Below are 17 crystals that contain nitrogen with their mean nearest-neighbour distance, density and band gap. The values come from calculations with optB88-vdW, run in SIESTA. The column for mean atomic mass follows directly from each formula.

```
crystal    structure  mean nearest-neighbour distance (Å)  density (g/cm³)  band gap (eV)  mean atomic mass (u)
BN             P-6m2                               1.4592             2.34            4.3                  12.4
NaSi2N3       Cmc2_1                               1.8419             3.09            4.4                  20.2
Al5BN6          P31m                               1.7804             3.22            4.6                  19.1
Ga2PN          P-6m2                               2.1206             3.69            0.0                  46.1
Al3InN4        P-43m                               1.9582             4.38            2.6                  31.5
Al2InN3         P3m1                               1.9418             4.68            1.2                  35.1
AlGa2N3         P3m1                               1.9405             5.02            2.3                  34.7
InBN2          P-6m2                               1.9206             5.16            0.0                  38.4
Ga4PN3         P-43m                               2.0689             5.19            0.0                  44.0
Ge3N4          I-43d                               1.8833             5.52            1.4                  39.1
Ga3InB2N6       P3m1                               1.7908             5.61            1.0                  35.8
YGaIn2N4          Pm                               2.1035             5.90            0.6                  55.5
Zr5TiN6         C2/m                               2.2501             6.87            0.0                  49.0
ZrN        NiAs type                               2.3059             7.14            0.0                  52.6
MoN          WC type                               2.1947             8.87            0.0                  55.0
TaN          WC type                               2.2391            14.77            0.0                  97.5
WN           WC type                               2.2100            15.71            0.0                  98.9
```

The density is highest for WN (15.71 g/cm³) and lowest for BN (2.34 g/cm³). The density and the mean atomic mass tend to rise together. A higher density mostly goes with a higher mean atomic mass. Ga3InB2N6 is an exception. Its density is higher than that of Ga2PN (5.61 g/cm³ against 3.69 g/cm³). But its mean atomic mass is lower: 35.8 u against 46.1 u. Why is Ga2PN less dense than Ga3InB2N6 although its atoms are heavier? Its atoms take more room: 20.749 Å³ against 10.589 Å³. Density is mean atomic mass over volume per atom, so this decides it. The trend likewise fails for ZrN and YGaIn2N4. With 7.14 g/cm³, ZrN has a higher density than YGaIn2N4 at 5.90 g/cm³. But ZrN has a lower mean atomic mass: 52.6 u against 55.5 u. YGaIn2N4 has heavier atoms, yet it is less dense than ZrN. The reason is that its atoms take up more room. The volume per atom is 15.641 Å³ for YGaIn2N4 and 12.234 Å³ for ZrN.